## Crystals of space group Fm-3m that contain iridium, calculated formation energy, density of states near the Fermi level and lattice parameter a

Listed: formation energy, density of states near the Fermi level and lattice parameter a of 9 crystals of space group Fm-3m that contain iridium. All values were calculated with PBEsol in VASP.

| crystal | formation energy (eV/atom) | DOS within 0.2 eV of the Fermi level (states/eV per atom) | a (Å) |
|---|---|---|---|
| SrIrPb2O6 | −1.2564 | 0.59 | 8.4294 |
| SrCd2IrO6 | −0.9599 | 0.44 | 8.3780 |
| HfTaIr6 | −0.7638 | 0.52 | 7.8034 |
| HfTiIr6 | −0.7561 | 0.73 | 7.7594 |
| HfNbIr6 | −0.7322 | 0.53 | 7.8013 |
| HfVIr6 | −0.6315 | 0.53 | 7.7206 |
| TiIr7 | −0.3816 | 0.62 | 7.6663 |
| HfFeIr6 | −0.3454 | 1.06 | 7.7086 |
| Ir7Sb | 0.0688 | 0.78 | 7.7782 |

Density of states near the Fermi level: maximum for HfFeIr6 (1.06 states/eV per atom), minimum for SrCd2IrO6 (0.44 states/eV per atom). A higher formation energy tends to go with a higher density of states near the Fermi level, though not in every case. HfTaIr6 and SrIrPb2O6 run against this. HfTaIr6 has the higher formation energy (−0.7638 eV/atom against −1.2564 eV/atom), but its density of states near the Fermi level, 0.52 states/eV per atom, is lower than the 0.59 states/eV per atom of SrIrPb2O6.